### Calculated maximum gap near the Fermi level and defect formation energy for point defects in crystals that contain phosphorus

We use SIESTA to calculate, with LDA, the maximum gap near the Fermi level and defect formation energy of 6 point defects in crystals that contain phosphorus. The table collects the results.

| crystal | crystal structure | defect | max. gap near the Fermi level (eV) | defect formation energy (eV) |
|---|---|---|---|---|
| InP | zinc blende | Cu interstitial, cell of 33 atoms | 0.587 | 1.94 |
| Al6As5P | Cm | As vacancy (site 1 of 5), cell of 23 atoms | 0.208 | 3.86 |
| LiZnPS4 | I-4 | Li interstitial, cell of 36 atoms | 2.266 | -0.56 |
| Ga3In2As2P3 | Cm | P vacancy (next to 1 Ga and 3 In), cell of 29 atoms | 0.704 | 2.47 |
| In2AsP | P-4m2 | P vacancy, cell of 31 atoms | 0.447 | 2.47 |
| Cd2AsPSe6 | – | Se-on-Cd antisite (site 2 of 2), sheet, cell of 30 atoms | 0.471 | 2.64 |

The maximum gap near the Fermi level and the defect formation energy mostly move in opposite directions in this table. Compare the P vacancy in Ga3In2As2P3 and the Cu interstitial in InP. The maximum gap near the Fermi level of the P vacancy in Ga3In2As2P3 is larger, 0.704 eV against 0.587 eV, but its defect formation energy is higher: 2.47 eV against 1.94 eV.